**Results for crystals that contain carbon: band gaps**

The band gaps of 10 crystals that contain carbon were computed at the PBEsol level with FLEUR. The table below collects the results. Structural relaxation had been done earlier with rev-vdW-DF2, and those structures were used as input. The mean atomic mass required no calculation. It was determined from the formula of each crystal.

```
crystal          mean atomic mass (u)  band gap (eV)
Al2TlSbC (P4mm)                  78.4           0.00
WC (R3m)                         97.9           0.00
B2TeC (P3m1)                     40.3           0.00
Al2TlAsC (P4mm)                  69.1           0.00
GeSnC2 (P3m1)                    53.8           0.00
B2CS (P3m1)                      16.4           1.23
GeC (P-6m2)                      42.3           1.38
GeSiC2 (P-6m2)                   31.2           1.43
SiC (R3m)                        20.0           1.45
SiC (P-6m2)                      20.0           1.60
```

Of the entries, 3 contain silicon. Their mean band gap was 1.49 eV, compared with 0.37 eV for the others. A larger band gap generally went together with a lower mean atomic mass. Against this tendency, the mean atomic mass of GeSiC2 (31.2 u) was higher than that of B2CS (16.4 u), even though its band gap was larger (1.43 eV against 1.23 eV).